# Calculated values of maximum atomic spin moment and distance to the site's neighbours across point defects in crystals that contain germanium

This table summarises the maximum atomic spin moment and distance to the site's neighbours of 8 point defects in crystals that contain germanium. Each value comes from a PBE calculation run in Quantum ESPRESSO 7.5.

| crystal | crystal structure | defect | max. spin moment of an atom (μB) | mean distance to neighbours (Å) |
|---|---|---|---|---|
| Ti4Co7Ge6 | Im-3m | 14.3% Au | 0.658 | 2.548 |
| MnNiGe | P6_3/mmc | 25% Al, −2% biaxial strain in the (0001) plane | 2.923 | 2.311 |
| MgGeO3 | C2/c | 12.5% Li | 0.220 | 2.144 |
| CrCuGe2O6 | R3 | Co-doped, cell of 40 atoms | 2.521 | 2.117 |
| HfGeO4 | Cmmm | 12.5% N | 0.549 | 2.057 |
| MgZnGe2O6 | R3 | 25% Ga | 0.143 | 2.000 |
| Ge3N4 | I-43d | C-doped, cell of 28 atoms | 0.425 | 1.919 |
| Si5GeN8 | Pm | O-doped, cell of 28 atoms | 0.120 | 1.881 |

On the whole, the maximum atomic spin moment tends to rise with the distance to the site's neighbours. Compare MgGeO3 with 12.5% Li with HfGeO4 with 12.5% N: the former has the larger distance to the site's neighbours, at 2.144 Å against 2.057 Å, but its maximum atomic spin moment of 0.220 μB is smaller than the 0.549 μB of HfGeO4 with 12.5% N. At 2.923 μB, the maximum atomic spin moment of MnNiGe with 25% Al is the largest in the set. At the other end, O-doped Si5GeN8 has a maximum atomic spin moment of 0.120 μB.